Here we collect 6 single layers. For each, the ionisation energy and band gap were calculated with MS2, using GPAW. We take the crystal structures as relaxed earlier with r2SCAN+D3(BJ).

```
crystal    ionisation energy (eV)  band gap (eV)
CdBr2                        7.47          3.886
GaSe                         6.02          2.526
AuBr                         5.33          2.145
ZrHfSn2S8                    6.91          1.676
HfS2                         6.67          1.569
SnSe2                        6.23          1.122
```

The highest ionisation energy in the table belongs to CdBr2 (7.47 eV). The lowest ionisation energy belongs to AuBr (5.33 eV). In this table, the band gap and the ionisation energy show no clear relation to each other.